Calculated degree of spin polarisation near the Fermi level and net spin moment per atom for crystals that contain cobalt

Using VASP and optB88-vdW, I worked out the degree of spin polarisation near the Fermi level and net spin moment per atom of 15 crystals that contain cobalt. The results are gathered in the table. The structures themselves come from an earlier relaxation with PBE. No calculation lies behind the mean atomic mass. The formula fixes it.

| crystal | structure | degree of spin polarisation (%) | net moment per atom (μB) | mean atomic mass (u) |
|---|---|---|---|---|
| MnCoNi5Pt | Pmmm | 42.1 | 1.016 | 75.30 |
| MnCoNi2 | F-43m | 52.0 | 1.506 | 57.81 |
| Co3Ni4Ag | P2/m | 75.4 | 0.917 | 64.93 |
| Fe2Co2N | P4/mmm | 32.7 | 1.516 | 48.71 |
| ZnCo4Pb | P-6m2 | 63.9 | 0.783 | 84.72 |
| FeCo2 | CdI2 type | 63.2 | 1.919 | 57.90 |
| MnFe2Co | Imm2 | 26.1 | 2.001 | 56.39 |
| FeCo3Ni4 | P2/m | 71.4 | 1.215 | 58.43 |
| CoIrRu | Imm2 | 14.2 | 0.197 | 117.41 |
| Ti2Co3Ag | R-3m | 39.2 | 0.348 | 63.40 |
| MnCoRu2 | Imm2 | 2.6 | 1.091 | 79.00 |
| CoNi2Pd | F-43m | 74.8 | 0.838 | 70.68 |
| TaCo3Ir3Mo | Pm | 10.7 | 0.081 | 128.79 |
| Co2SiGe | P2_1/m | 23.1 | 0.107 | 54.65 |
| NbCo3Ir3Mo | Pm | 10.9 | 0.090 | 117.79 |

- As a rule of thumb, the mean atomic mass and the net spin moment per atom pull in opposite directions here: where the mean atomic mass is higher, the net spin moment per atom tends to be smaller.
- The tendency does not hold for MnCoRu2 compared with Co2SiGe. Although the mean atomic mass of MnCoRu2 is higher (79.00 u against 54.65 u), its net spin moment per atom, 1.091 μB, is larger than the 0.107 μB of Co2SiGe.
- If I separate the 4 crystals that contain iron from the others, their mean net spin moment per atom comes to 1.663 μB, compared with 0.634 μB.